**Basal-plane thermal expansion coefficient at 300 K, maximum zone-centre phonon frequency without LO shift and basal-plane product of resistivity and mean free path for a set of crystals of two elements**

Below are basal-plane thermal expansion coefficient at 300 K, maximum zone-centre phonon frequency without LO shift and basal-plane product of resistivity and mean free path of 12 crystals of two elements. They come from PBEsol calculations run in VASP 6.6.1.

| crystal | structure | basal-plane thermal expansion coefficient at 300 K (×10⁻⁶/K) | max. phonon at Γ, no LO shift (cm⁻¹) | basal-plane product of resistivity and mean free path (×10⁻¹⁶ Ω m²) |
|---|---|---|---|---|
| SrSi2 | I4_1/amd | 15 | 435.6 | 21.6 |
| CoTe | NiAs type | 15 | 243.9 | 10.2 |
| In3Pd2 | P-3m1 | 15 | 180.7 | 13.0 |
| RhTe | NiAs type | 14 | 209.8 | 11.5 |
| NiSe | NiAs type | 13 | 232.9 | 10.8 |
| RhBi | NiAs type | 12 | 203.8 | 8.4 |
| CaGe2 | R-3m | 11 | 225.6 | 61.9 |
| VSi2 | I4/mmm | 8 | 405.4 | 10.7 |
| CuIr | WC type | 7 | 248.9 | 5.8 |
| RhRu | P-3m1 | 6 | 276.9 | 4.4 |
| IrRu | P-3m1 | 5 | 269.3 | 4.9 |
| TaMo2 | I4/mmm | 5 | 275.9 | 8.3 |

A similar basal-plane product of resistivity and mean free path does not mean a similar basal-plane thermal expansion coefficient at 300 K. RhBi and TaMo2 have 8.4 ×10⁻¹⁶ Ω m² and 8.3 ×10⁻¹⁶ Ω m², but 12 ×10⁻⁶/K and 5 ×10⁻⁶/K. Crystals with a larger basal-plane product of resistivity and mean free path mostly have a larger basal-plane thermal expansion coefficient at 300 K as well. The tendency does not hold for CaGe2 and CoTe. CaGe2 has a larger basal-plane product of resistivity and mean free path (61.9 ×10⁻¹⁶ Ω m² vs. 10.2 ×10⁻¹⁶ Ω m²). Its basal-plane thermal expansion coefficient at 300 K is nonetheless smaller (11 ×10⁻⁶/K vs. 15 ×10⁻⁶/K).